**The density and volume per atom of crystals of space group P-4m2 from calculation**

We calculated the density and volume per atom of 17 crystals of space group P-4m2 with LDA, using SIESTA, and collected the results in the table below. The mean atomic mass was not a result of the calculations but followed from the chemical formula.

| crystal | density (g/cm³) | mean atomic mass (u) | volume per atom (Å³) |
|---|---|---|---|
| SrHfBi4Sb2 | 10.00 | 168 | 27.920 |
| Hg2SeS | 7.90 | 128 | 26.915 |
| AlTlSb2 | 6.12 | 119 | 32.209 |
| In4Sb3N | 6.19 | 105 | 28.116 |
| SiSn3 | 5.26 | 96 | 30.299 |
| Ni3Ag3Sn2 | 10.35 | 92 | 14.787 |
| ZnSnAs2 | 5.57 | 83 | 24.890 |
| SiGe2Sn | 4.95 | 73 | 24.505 |
| InBAs2 | 5.74 | 69 | 19.938 |
| BaNaInP2 | 3.53 | 67 | 31.709 |
| SiPbC2 | 7.90 | 65 | 13.634 |
| LiCuPbN2 | 8.08 | 61 | 12.562 |
| ZrSnS4 | 4.49 | 56 | 20.845 |
| ScInN2 | 5.35 | 47 | 14.573 |
| Ga2PN | 5.04 | 46 | 15.193 |
| ZrGe3O8 | 6.11 | 36 | 9.899 |
| Si2GeSnO8 | 2.53 | 31 | 20.529 |

The extremes of the volume per atom were 32.209 Å³ for AlTlSb2 and 9.899 Å³ for ZrGe3O8. A higher mean atomic mass was, as a rule, accompanied by a larger volume per atom. The comparison of SiPbC2 with Si2GeSnO8 ran counter to this: a mean atomic mass of 65 u against 31 u came with a volume per atom of 13.634 Å³ against 20.529 Å³, so the volume per atom of SiPbC2 was smaller. Grouping the crystals showed a mean volume per atom of 29.415 Å³ for the 3 that contain antimony, against 20.020 Å³ for all others. As is typical for LDA, the calculated volumes were expected to be slightly too small and the densities correspondingly slightly too high.